**Overview of films with (100) faces that contain antimony with calculated work function and density of states near the Fermi level**

Below are 6 films with (100) faces that contain antimony, each with its work function and density of states near the Fermi level as calculated with LDA in VASP. Before these calculations, we relax all crystal structures with PBE.

| crystal | crystal structure | film | work function (eV) | DOS within 0.2 eV of the Fermi level (states/eV per atom) |
|---|---|---|---|---|
| TiGaSb(100) | Fdd2 | 6.7 Å | 4.40 | 0.979 |
| AlSb(100) | I-4m2 | 10.9 Å | 4.41 | 0.428 |
| MnCuSb(100) | – | 8 Å, Mn at the surface | 4.55 | 0.882 |
| CuAuSb(100) | – | 8 Å, Au at the surface | 4.75 | 0.323 |
| CuAgSb(100) | – | 8 Å, Ag at the surface | 4.80 | 0.402 |
| Cu2Sb(100) | – | 8 Å, Cu at the surface | 4.97 | 0.389 |

CuAuSb(100) marks the lower end of the density of states near the Fermi level values with 0.323 states/eV per atom, and TiGaSb(100) the upper end with 0.979 states/eV per atom. In general, the work function falls as the density of states near the Fermi level rises, although not in every case. The tendency does not hold between MnCuSb(100) and AlSb(100): the density of states near the Fermi level is 0.882 states/eV per atom for MnCuSb(100) and 0.428 states/eV per atom for AlSb(100), but the work function is 4.55 eV for MnCuSb(100) and 4.41 eV for AlSb(100), so MnCuSb(100) has the larger work function.